**Computed volume per atom and maximum zone-centre phonon frequency without LO shift of crystals that contain hafnium**

The calculations covered 9 crystals that contain hafnium. They were done in the unnamed plane-wave code with PBEsol. The table records the volume per atom and maximum zone-centre phonon frequency without LO shift for each.

| crystal | volume per atom (Å³) | max. phonon at Γ, no LO shift (cm⁻¹) |
|---|---|---|
| HfTi2TaN4 (I-4m2) | 10.2 | 593.39 |
| ZrHfTi2N4 (P4/mmm) | 10.6 | 635.12 |
| HfWCN (P3m1) | 11.0 | 720.17 |
| HfSiC2 (P6_3mc) | 13.0 | 835.01 |
| SrCaHf2O6 (Fm-3m) | 13.7 | 882.95 |
| Hf4SiC3 (P6_3/mmc) | 13.7 | 660.09 |
| Zr3HfO8 (C222) | 14.1 | 785.17 |
| HfAlCoRh (P4mm) | 14.3 | 352.59 |
| Ba2ZrHfO6 (Fm-3m) | 14.5 | 805.74 |

Maximum zone-centre phonon frequency without LO shift and volume per atom showed no clear relation in this table.